# Computed effective hole mass, effective electron mass and minimum direct gap for crystals that contain indium

Using Quantum ESPRESSO, the effective hole mass, effective electron mass and minimum direct gap were calculated at the AM05 level for 6 crystals that contain indium, and the values are summarised in the following table. Prior to these calculations, all structures were relaxed with PBE. The mean atomic mass given in the table is derived from the composition alone and is not a result of the calculations.

```
crystal	structure	hole mass (mₑ)	electron mass (mₑ)	mean atomic mass (u)	minimum direct gap (eV)
ScGaIn2O6	R3	1.997	0.266	44.0	2.301
Y2GaInN4	I-4m2	0.850	0.202	52.3	1.507
Y2AlInN4	I-4m2	0.830	0.403	47.0	1.662
Y2ScInN4	I-4m2	0.404	0.303	49.2	0.774
Lu2InN3	Immm	0.572	0.360	84.5	1.504
AlIn2AsP2	P3m1	0.139	0.060	65.6	0.749
```

- Broadly speaking, the effective hole mass follows the minimum direct gap: where one is larger, the other is usually larger.
- The comparison of Y2AlInN4 with Y2GaInN4 runs counter to this trend. Although Y2AlInN4 has the larger minimum direct gap of the two (1.662 eV against 1.507 eV), its effective hole mass is smaller (0.830 mₑ against 0.850 mₑ).
- Of the crystals considered, ScGaIn2O6 has the largest effective hole mass, at 1.997 mₑ, whereas AlIn2AsP2, at 0.139 mₑ, has the smallest.